The data set covers 11 titanium vacancies in crystals that contain nitrogen. For each of them the table gives the outward shift of the neighbours and maximum shift of a host atom, calculated with GFN1-xTB in tblite 0.8.0.

```
crystal    crystal structure                                                                                defect  mean outward shift of neighbours (Å)  max. shift of a host atom (Å)
TiN                rock salt                                                          Ti vacancy, cell of 31 atoms                                 0.079                          0.079
Ti3CN2                 P-3m1                                    Ti vacancy (next to 3 C and 3 N), cell of 23 atoms                                 0.084                          0.094
Ti8CN3                 P-4m2                                            Ti vacancy (site 3 of 4), cell of 23 atoms                                 0.026                          0.105
ZrTi7N4                 Amm2                                            Ti vacancy (site 3 of 4), cell of 23 atoms                                 0.061                          0.113
Ti4C3N                 Pm-3m                                    Ti vacancy (next to 4 C and 2 N), cell of 31 atoms                                 0.082                          0.118
Ti6CN5                  P2/m                                            Ti vacancy (site 3 of 4), cell of 23 atoms                                 0.082                          0.122
HfTi5N6                 C2/m                                            Ti vacancy (site 2 of 3), cell of 23 atoms                                 0.105                          0.155
ZrTi4N5                 I4/m                                                          Ti vacancy, cell of 29 atoms                                 0.119                          0.163
HfTi3CN3                 R3m  Ti vacancy (site 1 of 3), +4.5% biaxial strain in the (0001) plane, cell of 31 atoms                                 0.166                          0.179
Ti4MoN5                 C2/m                                            Ti vacancy (site 1 of 2), cell of 29 atoms                                 0.118                          0.219
HfTi3C2N2             P4/mmm                                    Ti vacancy (next to 2 C and 4 N), cell of 31 atoms                                 0.148                          0.245
```

I find the largest outward shift of the neighbours for the Ti vacancy in HfTi3CN3 (0.166 Å) and the smallest outward shift of the neighbours for the Ti vacancy in Ti8CN3 (0.026 Å). On the whole, a larger outward shift of the neighbours goes with a larger maximum shift of a host atom in this table. Against this tendency, the maximum shift of a host atom of the Ti vacancy in TiN (0.079 Å) is smaller than that of the Ti vacancy in Ti8CN3 (0.105 Å), although the Ti vacancy in TiN has a larger outward shift of the neighbours (0.079 Å against 0.026 Å). Of the crystals in the table, 3 contain hafnium. Their mean outward shift of the neighbours is 0.140 Å, while the others average 0.081 Å.